### Calculated work function and mean nearest-neighbour distance, films with (001) faces that contain silver

The work function and mean nearest-neighbour distance given here for 11 films with (001) faces that contain silver came from PBE calculations run in VASP 6.6.1.

| crystal | crystal structure | film | work function (eV) | mean nearest-neighbour distance (Å) |
|---|---|---|---|---|
| Al2GaAg2(001) | – | 10 Å, Ga at the surface | 4.2 | 2.70 |
| Fe2Ag3(001) | – | 10 Å, Fe at the surface | 4.1 | 2.77 |
| Al2Ag2Sn(001) | – | 10 Å, Sn at the surface | 4.1 | 2.75 |
| Li3Ag2Pd(001) | – | 9 Å, Pd at the surface | 3.5 | 2.72 |
| InAg2(001) | – | 7 Å, Ag at the surface | 4.0 | 2.91 |
| LiAg(001) | – | 9 Å, Ag at the surface | 3.3 | 2.78 |
| AgO(001) | P2_1/c | 8.1 Å | 6.0 | 2.08 |
| Ag3Ir2(001) | – | 10 Å, Ir at the surface | 5.6 | 2.86 |
| BaAgO2(001) | Cmcm | 6.6 Å | 3.6 | 2.19 |
| Ag2Mo3(001) | – | 8 Å, Ag at the surface | 4.4 | 2.78 |
| Ag3Au2(001) | – | 10 Å, Au at the surface | 5.0 | 2.91 |

The work function was largest for AgO(001) and smallest for LiAg(001), with values of 6.0 eV and 3.3 eV. No clear connection between the mean nearest-neighbour distance and the work function appeared in these data.